We calculated the formation energy and Young's modulus of 7 crystals of three elements with PET-OMAD-S. The calculations were run in UPET, and the results are collected in the table below. Unlike the other columns, the mean atomic mass was not calculated but simply taken from the formula.

| crystal | structure | formation energy (eV/atom) | Young's modulus (GPa) | mean atomic mass (u) |
|---|---|---|---|---|
| Ga5AsP4 | R3m | -0.3794 | 109.5 | 55 |
| LuZnSn | half-Heusler | -0.3962 | 43.2 | 120 |
| Pt2SnBi | P-6m2 | -0.4025 | 101.7 | 179 |
| GaMo6Bi | Pm-3 | 0.1298 | 284.1 | 107 |
| YAlN2 | Ima2 | -1.2944 | 87.8 | 36 |
| NbRuSi | half-Heusler | -0.3301 | 104.3 | 74 |
| HfSiC2 | P-4m2 | 0.0096 | 151.5 | 58 |

The formation energy and the Young's modulus tend to go together here. Where the formation energy is higher, the Young's modulus is mostly higher as well. LuZnSn and Pt2SnBi show an exception. The formation energy is higher for LuZnSn (-0.3962 eV/atom, against -0.4025 eV/atom for Pt2SnBi), yet the Young's modulus of LuZnSn is lower: 43.2 GPa against 101.7 GPa.